**Electron affinity, band gap and ionisation energy of films with (11-20) faces that contain oxygen**

The table lists electron affinity, band gap and ionisation energy for 7 films with (11-20) faces that contain oxygen. All values were calculated with HSEsol in the unnamed plane-wave code. The crystal structures come from an earlier relaxation with PBE.

```
crystal           crystal structure    film  electron affinity (eV)  band gap (eV)  ionisation energy (eV)
LaAgO2(11-20)              P6_3/mmc   9.6 Å                   1.354            3.6                    4.92
AlInCu2O4(11-20)              P-3m1   4.7 Å                   3.845            1.5                    5.31
CoAgO2(11-20)              P6_3/mmc   4.3 Å                   4.313            1.4                    5.72
La2AlFeO6(11-20)                R-3  11.1 Å                   3.394            3.3                    6.68
ZnAlInO4(11-20)                 R3m   4.9 Å                   4.054            2.6                    6.68
MgZn2O3(11-20)                 P3m1   8.2 Å                   3.534            3.2                    6.73
AlInO3(11-20)                   R3m   8.2 Å                   4.636            2.9                    7.51
```

The electron affinity mostly runs against the band gap. A larger band gap tends to mean a smaller electron affinity. AlInO3(11-20) goes against this: its band gap is larger than that of AlInCu2O4(11-20) (2.9 eV against 1.5 eV), yet its electron affinity is larger (4.636 eV against 3.845 eV). Band gap ranges from 1.4 eV for CoAgO2(11-20) to 3.6 eV for LaAgO2(11-20).